## Point defects in crystals that contain chlorine: change in volume per atom, distance to the site's neighbours, maximum atomic spin moment and maximum gap near the Fermi level

For 16 point defects in crystals that contain chlorine we have calculated the change in volume per atom, distance to the site's neighbours, maximum atomic spin moment and maximum gap near the Fermi level with PBE, using VASP, and the results are collected in the following table.

| crystal | crystal structure | defect | change in volume (%) | mean distance to neighbours (Å) | max. spin moment of an atom (μB) | max. gap near the Fermi level (eV) |
|---|---|---|---|---|---|---|
| Li2BrCl | P4/mmm | Mg-doped, cell of 32 atoms | 3.92 | 2.857 | 0.193 | 4.23 |
| Li3BrCl2 | P3m1 | 12.5% Se | -0.06 | 2.566 | 0.474 | 3.81 |
| SrCl2 | fluorite | 25% Se | 4.48 | 3.173 | 0.461 | 3.32 |
| Na2HCl | C2/m | Se-doped, +0.5% biaxial strain in the (10-10) plane, cell of 36 atoms | 1.49 | 2.900 | 0.472 | 3.27 |
| Na4BrCl3 | Immm | 8.33% Se, −0.75% biaxial strain in the (100) plane | 0.84 | 2.948 | 0.478 | 3.25 |
| Rb3BrCl2 | P-6m2 | Se-doped, cell of 24 atoms | 0.26 | 3.503 | 0.496 | 3.02 |
| Cs2HfCl6 | Fm-3m | Se-doped, cell of 36 atoms | 0.84 | 2.648 | 0.485 | 2.80 |
| K4I3Cl | Pm-3m | Te-doped, cell of 32 atoms | 1.55 | 3.772 | 0.416 | 2.71 |
| LaCl3 | P6_3/m | Se-doped, cell of 24 atoms | 1.62 | 3.355 | 0.475 | 2.06 |
| Rb2TiCl6 | Fm-3m | W-doped, cell of 36 atoms | 0.16 | 2.388 | 1.400 | 1.97 |
| TlCl | rock salt | Te-doped, cell of 32 atoms | 0.26 | 3.324 | 0.301 | 1.82 |
| LuBi2ClO4 | P4/mmm | 12.5% Ti | -1.56 | 1.944 | 0.661 | 1.71 |
| YBi2ClO4 | P4/mmm | Ti-doped, cell of 32 atoms | -1.55 | 1.948 | 0.639 | 1.68 |
| FeH4Cl2O2 | C2/m | 12.5% N | -0.53 | 1.020 | 3.696 | 0.30 |
| MnNiCl4 | Cmmm | Au-doped, cell of 24 atoms | 3.13 | 2.611 | 4.256 | 0.28 |
| RbVCl3 | P6_3/mmc | 5.56% S | -0.98 | 2.364 | 2.560 | 0.26 |

The change in volume per atom spans a range from -1.56 % for LuBi2ClO4 with 12.5% Ti up to 4.48 % for SrCl2 with 25% Se. Crystals with a larger change in volume per atom tend to have a larger distance to the site's neighbours as well, though the rule is not without exceptions. The tendency does not hold for Au-doped MnNiCl4 and Se-doped Rb3BrCl2. Here the crystal with the larger change in volume per atom, Au-doped MnNiCl4 (3.13 % against 0.26 %), has the smaller distance to the site's neighbours: 2.611 Å against 3.503 Å. The comparison of Mg-doped Li2BrCl with Te-doped TlCl likewise runs against the trend. The change in volume per atom of Mg-doped Li2BrCl is larger (3.92 % versus 0.26 %), but its distance to the site's neighbours of 2.857 Å is smaller than the 3.324 Å of Te-doped TlCl. Taking the 3 crystals that contain oxygen on their own, we find a mean change in volume per atom of -1.21 %. For the remaining crystals the mean is 1.35 %.